# Films that contain lead: electron affinity and minimum direct gap

This entry lists 16 films that contain lead together with their electron affinity and minimum direct gap, which I obtained from HSE06@PBE calculations in GPAW. I used structures relaxed with PBE as input for these calculations.

| crystal | crystal structure | film | electron affinity (eV) | minimum direct gap (eV) |
|---|---|---|---|---|
| Pb6Se5S(010) | C2/m | 19.7 Å | 4.1 | 0.732 |
| BaPbSeS(11-20) | R3m | 6.8 Å | 2.7 | 1.824 |
| Ca2PbO4(010) | Pbam | 5.0 Å | 3.2 | 3.094 |
| CsPbBr3(010) | Pnma | 4.7 Å | 2.4 | 4.649 |
| PbCO3(001) | Pnma | 8.6 Å | 2.3 | 4.995 |
| PbTe(001) | rock salt | 6.6 Å | 3.1 | 1.684 |
| Pb2TeS(110) | P4/mmm | 12.6 Å | 3.8 | 0.966 |
| BaSr2PbO4(11-20) | – | 8 Å, Pb at the surface | 1.2 | 4.120 |
| Pb3Te2Se(10-10) | P-3m1 | 3.9 Å | 3.9 | 0.910 |
| PbSe(001) | rock salt | 18.6 Å | 3.6 | 1.223 |
| MgPbSeS(11-20) | R3m | 4.0 Å | 2.6 | 3.459 |
| PbSb2O6(11-20) | P-31m | 5.4 Å | 4.1 | 3.943 |
| LiPbIO(010) | C2/m | 6.1 Å | 2.6 | 3.743 |
| SnPb2S3(010) | P2_1/m | 4.2 Å | 3.0 | 2.338 |
| Ba2PbO4(001) | I4/mmm | 20.1 Å | 2.8 | 2.541 |
| HfPbS3(010) | Pnma | 5.7 Å | 3.7 | 2.784 |

As a rule, a larger electron affinity goes with a smaller minimum direct gap in this table. Compare PbSb2O6(11-20) with BaPbSeS(11-20): the first has the larger electron affinity (4.1 eV against 2.7 eV) and still the larger minimum direct gap (3.943 eV against 1.824 eV). The minimum direct gap ranges from 0.732 eV for Pb6Se5S(010) to 4.995 eV for PbCO3(001). Mean minimum direct gap: 1.187 eV over the 3 crystals that contain tellurium, 3.034 eV over the rest.